# Computed formation energy and density of crystals of four elements

The data cover 10 crystals of four elements. Their formation energy and density were computed in VASP 6.6.1 at the PBE level. The mean atomic mass is not a result of the calculations. It follows from the formula. Not every crystal listed here is known to be synthesizable. Some exist only as calculated structures.

| crystal | structure | mean atomic mass (u) | formation energy (eV/atom) | density (g/cm³) |
|---|---|---|---|---|
| Li2MgMn3O8 | R-3m | 24 | -2.0336 | 3.894 |
| LiScNi2O4 | P4/mmm | 29 | -1.7190 | 4.806 |
| Fe3CoNi2B6 | Amm2 | 34 | -0.3441 | 7.120 |
| ZrTi2NbN4 | P4mm | 42 | -1.5257 | 6.571 |
| BaLaScO4 | I4mm | 55 | -3.2140 | 5.802 |
| CoPtRuSi6 | Imm2 | 58 | -0.4091 | 6.572 |
| LiY2Zn8In | Pmmm | 69 | -0.2735 | 6.111 |
| Zr3Hf2NbZn6 | Cmm2 | 93 | -0.1249 | 8.467 |
| Zn2Hg3PbS6 | P3m1 | 94 | -0.3407 | 6.072 |
| ZnHg3Te3Se | R3m | 141 | -0.2453 | 7.017 |

The mean atomic mass mostly rises with the formation energy. Crystals with a higher formation energy usually show a higher mean atomic mass. Against the trend, the mean atomic mass of LiScNi2O4 is lower than that of BaLaScO4, at 29 u against 55 u. This holds although the formation energy of LiScNi2O4 is higher, at -1.7190 eV/atom against -3.2140 eV/atom. The highest formation energy in the table belongs to Zr3Hf2NbZn6, at -0.1249 eV/atom. The lowest belongs to BaLaScO4, at -3.2140 eV/atom.